Films that contain lithium: surface energy and minimum direct gap

The surface energy and minimum direct gap shown for these 17 films that contain lithium come from PBE calculations run in VASP.

```
crystal	crystal structure	film	surface energy (J/m²)	minimum direct gap (eV)
Li3P(11-20)	P6_3/mmc	4.2 Å	0.578	0.83
LiNbS3(11-20)	R3c	6.3 Å	0.247	1.22
LiBC(11-20)	P6_3/mmc	8.2 Å	2.731	1.24
Li2ZnCdP2(11-20)	R3m	4.2 Å	0.483	1.43
LiAgF2(100)	Pmn2_1	7.8 Å	0.281	1.74
Na3LiI4(10-10)	R-3m	6.5 Å	0.194	1.90
Li2TaSbO6(11-20)	R-3	10.4 Å	1.229	2.23
LiO(11-20)	P6_3/mmc	6.3 Å	0.793	2.32
LiLaTiO4(100)	P4/nmm	9.4 Å	0.804	2.33
Li6TeO6(10-11)	R-3	15.0 Å	0.467	2.71
Li2ZrO3(010)	C2/c	13.6 Å	2.232	2.99
LiNbO3(11-20)	R3c	7.8 Å	1.022	3.05
LiAlO2(11-20)	R-3m	7.0 Å	2.012	3.25
LiTaO3(11-20)	R-3	10.5 Å	0.901	4.12
CsLiBr2(100)	P4/nmm	10.5 Å	0.141	4.25
LiCl(10-10)	wurtzite	6.8 Å	0.191	5.83
LiF(110)	rock salt	12.9 Å	0.746	6.10
```

LiBC(11-20) has the highest surface energy in the table (2.731 J/m²). The lowest belongs to CsLiBr2(100) (0.141 J/m²). Sorting the table by surface energy leaves the minimum direct gap without a clear pattern. A near match in surface energy (0.194 J/m² for Na3LiI4(10-10), 0.191 J/m² for LiCl(10-10)) comes with a clear gap in minimum direct gap (1.90 eV against 5.83 eV).